Listed below are 12 crystals of space group R-3c. For each, the band gap and volume per atom were obtained by calculation with PBE in VASP.

| crystal | band gap (eV) | volume per atom (Å³) |
|---|---|---|
| LiWO3 | 0.000 | 10.71 |
| Zr3N2 | 0.000 | 14.53 |
| Al5Mo | 0.000 | 15.51 |
| Al5Cu | 0.000 | 15.77 |
| TlFeO3 | 0.000 | 11.35 |
| CuBiO3 | 0.000 | 13.70 |
| FeBO3 | 0.000 | 9.35 |
| NdAlO3 | 0.602 | 10.78 |
| InBO3 | 2.631 | 10.89 |
| Rb4PbCl6 | 4.362 | 35.62 |
| BaMgC2O6 | 4.499 | 12.68 |
| Lu2O3 | 4.536 | 13.59 |

Of all crystals listed, Rb4PbCl6 has the largest volume per atom (35.62 Å³) and FeBO3 the smallest (9.35 Å³). The band gap gives no reliable indication of the volume per atom in this set. Of the crystals listed, 8 contain oxygen. Their mean volume per atom is 11.63 Å³, while that of the others is 20.36 Å³.